**Table of band gap and ionisation energy, films with (110) faces**

The table gives band gap and ionisation energy of 7 films with (110) faces. These are calculated values, obtained with RPBE in SIESTA. The input structures had already been relaxed using PBE.

```
crystal       crystal structure             film  band gap (eV)  ionisation energy (eV)
GaInN2(110)               I-42d            5.1 Å            0.7                   4.866
GeSn(110)           zinc blende  6.6 Å, H-capped            1.1                   4.581
GaCuSe2(110)              I-42d            8.0 Å            1.2                   5.062
LiCuO(110)               I4/mmm            6.0 Å            1.8                   3.902
AlCuSe2(110)              I-42d            4.0 Å            2.6                   5.643
Si2N2O(110)              Cmc2_1           18.9 Å            3.7                   6.589
ZrSiO4(110)            I4_1/amd            7.1 Å            4.0                   7.543
```

- The band gap of ZrSiO4(110) is the largest in the set (4.0 eV). The band gap of GaInN2(110) is the smallest (0.7 eV).
- The trend is positive. Crystals whose ionisation energy is higher usually show a larger band gap.
- Compare GaInN2(110) and LiCuO(110). Ionisation energy: 4.866 eV and 3.902 eV. Band gap: 0.7 eV and 1.8 eV. So GaInN2(110) has the higher ionisation energy but the smaller band gap.
- The 3 crystals that contain oxygen have a mean band gap of 3.2 eV. The others average 1.4 eV.